# Crystals that contain chromium: calculated Fermi velocity, density of states near the Fermi level and net spin moment per atom

The table below lists the Fermi velocity, density of states near the Fermi level and net spin moment per atom of 7 crystals that contain chromium, all of which were calculated with LDA (VWN) in FLEUR. We took the crystal structures as relaxed earlier with PBEsol.

\begin{tabular}{lrrrr}
\hline
crystal & structure & mean Fermi velocity (×10⁵ m/s) & DOS within 0.2 eV of the Fermi level (states/eV per atom) & net moment per atom (μB) \\
\hline
CrB2 & P6/mmm & 2.78 & 0.88 & 0.12 \\
ZrCrN2 & P-3m1 & 2.52 & 0.45 & 0.55 \\
CrN & rock salt & 3.04 & 0.96 & 0.74 \\
Zn2CrAu & P4/mmm & 3.66 & 0.53 & 0.77 \\
MgCrPBr & Pmm2 & 2.79 & 0.41 & 1.00 \\
CrAs & NiAs type & 3.12 & 0.71 & 1.06 \\
CrSb & NiAs type & 4.14 & 0.64 & 1.26 \\
\hline
\end{tabular}

Looking across the table, the net spin moment per atom and the Fermi velocity mostly move together, so that a larger net spin moment per atom usually comes with a higher Fermi velocity. This tendency does not hold everywhere. ZrCrN2 has a larger net spin moment per atom than CrB2 (0.55 μB against 0.12 μB), yet its Fermi velocity of 2.52 ×10⁵ m/s is lower than the 2.78 ×10⁵ m/s of CrB2.